Density and density of states near the Fermi level for a set of crystals of space group R-3m that contain carbon

The table lists the density and density of states near the Fermi level of 8 crystals of space group R-3m that contain carbon, calculated with rev-vdW-DF2 in VASP. Values of the mean atomic mass follow from the composition and were not obtained from the calculations.

| crystal | density (g/cm³) | mean atomic mass (u) | DOS within 0.2 eV of the Fermi level (states/eV per atom) |
|---|---|---|---|
| Zr2Hf2C3N | 9.8 | 73.68 | 0.156 |
| Nb2CS2 | 5.5 | 52.39 | 0.313 |
| NbPC | 5.7 | 45.30 | 0.509 |
| Zr2Ti2C3N | 6.0 | 41.03 | 0.252 |
| FePC | 4.5 | 32.94 | 0.488 |
| CrPC | 4.8 | 31.66 | 0.665 |
| CrAlC | 4.8 | 30.33 | 0.807 |
| CrBC | 5.4 | 24.94 | 0.688 |

Zr2Hf2C3N has the highest density (9.8 g/cm³) and FePC the lowest (4.5 g/cm³). A higher density usually goes together with a higher mean atomic mass in this table. CrBC has a higher density than FePC (5.4 g/cm³ against 4.5 g/cm³), but its mean atomic mass is lower (24.94 u against 32.94 u). Density is mean atomic mass over volume per atom. The atoms of FePC are heavier than those of CrBC, but the volume per atom of FePC (12.189 Å³ against 7.688 Å³) is larger by a greater factor, so FePC is less dense. Nb2CS2 and CrBC have nearly the same density (5.5 g/cm³ and 5.4 g/cm³) but clearly different mean atomic masses (52.39 u and 24.94 u).